## Distance to the site's neighbours and change in volume per atom of silicon-doped crystals

Listed below are 6 silicon-doped crystals together with their distance to the site's neighbours and change in volume per atom. These values were obtained from calculations with PET-OMAD-S performed in UPET.

| crystal | crystal structure | defect | mean distance to neighbours (Å) | change in volume (%) |
|---|---|---|---|---|
| Ge3C5 | P-43m | Si-doped, cell of 64 atoms | 1.89 | -0.415 |
| InTlP2 | Cm | Si-doped, −2% biaxial strain in the (11-20) plane, cell of 36 atoms | 2.31 | -0.868 |
| Ga6Sb2AsP3 | Pm | Si-doped, cell of 24 atoms | 2.40 | 0.469 |
| GaInAs2 | R3m | Si-doped, cell of 28 atoms | 2.43 | -0.255 |
| Sc5InN6 | C2/m | Si-doped, cell of 24 atoms | 2.46 | 6.268 |
| Zr2NbMoC4 | C2/m | Si-doped, cell of 32 atoms | 2.51 | 3.390 |

On the whole, the change in volume per atom increased with the distance to the site's neighbours, so that crystals with a larger distance to the site's neighbours mostly had a larger change in volume per atom. A comparison of Si-doped InTlP2 and Si-doped Ge3C5 gave a contrary result: Si-doped InTlP2 had a larger distance to the site's neighbours (2.31 Å, against 1.89 Å for Si-doped Ge3C5), but its change in volume per atom was smaller (-0.868 %, against -0.415 %).